**Calculated electron affinity, band gap and ionisation energy of films that contain gallium**

In this table you will find 18 films that contain gallium. I computed their electron affinity, band gap and ionisation energy with HSE06@PBE, running GPAW. The geometries used here come from an earlier relaxation with PBE, which is a different method.

| crystal | crystal structure | film | electron affinity (eV) | band gap (eV) | ionisation energy (eV) |
|---|---|---|---|---|---|
| InGaZnO4(11-20) | R3m | 5.0 Å | 4.547 | 2.64 | 7.18 |
| LiGaS2(11-20) | R3m | 7.2 Å | 3.087 | 4.03 | 7.12 |
| Ga2SeS2(100) | Imm2 | 3.7 Å | 3.301 | 3.46 | 6.76 |
| Ga2InN3(010) | Imm2 | 15.0 Å | 4.942 | 1.67 | 6.61 |
| GaN(10-10) | wurtzite | 13.9 Å | 3.868 | 2.66 | 6.53 |
| GaAl3N4(11-20) | P3m1 | 4.7 Å | 3.323 | 2.95 | 6.27 |
| Al2Ga3N5(110) | – | 8 Å, Al at the surface | 3.586 | 2.67 | 6.25 |
| GaInN2(110) | I-42d | 6.8 Å | 4.610 | 1.60 | 6.21 |
| GaP(11-20) | – | 8 Å, P at the surface | 3.539 | 2.44 | 5.97 |
| AlGa5P6(010) | Cm | 5.8 Å | 4.803 | 1.15 | 5.96 |
| AlGa2AsP2(11-20) | P3m1 | 5.9 Å | 4.694 | 1.13 | 5.82 |
| Al2Ga2InAs2P3(010) | Cm | 8.0 Å | 3.770 | 1.98 | 5.75 |
| Ga3In2P5(010) | Cm | 8.0 Å | 3.724 | 2.02 | 5.75 |
| AlGa2As3(100) | Imm2 | 10.2 Å | 3.943 | 1.50 | 5.44 |
| GaInTeSe(100) | C2 | 12.7 Å | 4.150 | 1.26 | 5.41 |
| AlGaSbP(11-20) | – | 8 Å, Sb at the surface | 3.630 | 1.74 | 5.37 |
| Al2GaSb3(11-20) | P3m1 | 8.8 Å | 3.780 | 1.28 | 5.06 |
| GaBAs2(11-20) | R3m | 11.2 Å | 4.080 | 0.95 | 5.03 |

Where the electron affinity is larger, the band gap is mostly smaller. Not every pair fits. For Ga2InN3(010) and GaBAs2(11-20) the electron affinity is 4.942 eV and 4.080 eV, the band gap 1.67 eV and 0.95 eV, so Ga2InN3(010) has the larger band gap in spite of its larger electron affinity.